Crystals of four elements: mean nearest-neighbour distance and density

For 16 crystals of four elements, the mean nearest-neighbour distance and density were calculated with LDA using SIESTA, and the results are collected in the table below. The mean atomic mass listed in the table is not a result of the calculations but follows directly from the chemical formula.

| crystal | structure | mean nearest-neighbour distance (Å) | density (g/cm³) | mean atomic mass (u) |
|---|---|---|---|---|
| Cu2ZnSnS4 | I-42m | 2.28 | 4.80 | 54.9 |
| Ge2BiSb3Te8 | R3m | 2.98 | 6.91 | 124.3 |
| GeSn2Se3S3 | Cm | 2.57 | 5.33 | 71.5 |
| ZnAg2GeS4 | I-4 | 2.32 | 4.86 | 60.2 |
| ReWMo2Se8 | Pmm2 | 2.52 | 8.52 | 99.5 |
| ScNbMnCo | P4mm | 2.58 | 7.52 | 62.9 |
| MgCd2SnO4 | P3m1 | 2.11 | 5.84 | 54.0 |
| Zn3GaInO6 | R3m | 1.95 | 6.28 | 43.3 |
| Bi5SbTe7Se2 | P3m1 | 3.05 | 7.77 | 147.9 |
| ZrNbPb2O6 | P4/mmm | 2.18 | 8.56 | 69.5 |
| Ti2AlAgO6 | P4/mmm | 2.01 | 5.09 | 32.7 |
| LiFeNO4 | Pnma | 1.55 | 3.85 | 20.1 |
| SrCaTi2O6 | Amm2 | 2.01 | 4.68 | 31.9 |
| Ba2TiPbO6 | Fm-3m | 2.15 | 7.54 | 62.6 |
| ZnCdTeSe | R3m | 2.53 | 5.74 | 96.1 |
| Al3NiCuRu | Cmcm | 2.44 | 6.71 | 50.7 |

A tendency can be observed for the mean atomic mass to be higher in crystals whose mean nearest-neighbour distance is larger, though not without exceptions. Compared with Ba2TiPbO6, Al3NiCuRu has the larger mean nearest-neighbour distance (2.44 Å against 2.15 Å) and nevertheless the lower mean atomic mass (50.7 u against 62.6 u), contrary to the tendency. The mean nearest-neighbour distance ranges from 1.55 Å for LiFeNO4 to 3.05 Å for Bi5SbTe7Se2.